Using GPAW 26.7.0, the electron affinity and minimum direct gap were calculated at the PBE0@PBE level for 15 films with (11-20) faces, and the values are summarised in the following table. The geometries were taken from earlier relaxations performed with PBE.

```
crystal           crystal structure    film  electron affinity (eV)  minimum direct gap (eV)
BaHgO2(11-20)                  R-3m   6.3 Å                    1.46                      4.4
YAlO3(11-20)                   R-3c   5.3 Å                    1.64                      6.3
NaYS2(11-20)                   R-3m   6.0 Å                    1.95                      3.6
Tl3ICl2(11-20)                P-6m2   9.2 Å                    2.19                      4.1
BaMg2P2(11-20)                P-3m1  11.0 Å                    2.20                      2.7
Li2ZnCdP2(11-20)                R3m   4.2 Å                    2.23                      2.8
AlGaB2N4(11-20)                P3m1   5.8 Å                    2.34                      4.0
Zn2TeSe(11-20)                  R3m   4.2 Å                    2.68                      3.9
HfAlN2F(11-20)                P-6m2   8.3 Å                    2.72                      2.4
AlGaInP3(11-20)                P3m1   4.0 Å                    3.04                      3.5
MgZnSe2(11-20)                 P3m1   8.3 Å                    3.12                      4.0
AlP(11-20)                 wurtzite   3.9 Å                    3.13                      3.9
Al2SbAs(11-20)                  R3m   8.5 Å                    3.60                      2.6
Cd3Te2Se(11-20)                P3m1   9.2 Å                    3.65                      2.6
Pb2SeS(11-20)                  R-3m  10.8 Å                    3.93                      1.2
```

YAlO3(11-20) shows the largest minimum direct gap (6.3 eV) and Pb2SeS(11-20) the smallest (1.2 eV). The minimum direct gap broadly decreases as the electron affinity increases across the table. MgZnSe2(11-20) and BaMg2P2(11-20) depart from this pattern: with 3.12 eV against 2.20 eV, MgZnSe2(11-20) has the larger electron affinity, yet its minimum direct gap of 4.0 eV is larger than the 2.7 eV found for BaMg2P2(11-20). AlGaB2N4(11-20) and NaYS2(11-20) likewise run against the trend, since AlGaB2N4(11-20) has the larger electron affinity (2.34 eV against 1.95 eV) but a larger minimum direct gap (4.0 eV against 3.6 eV).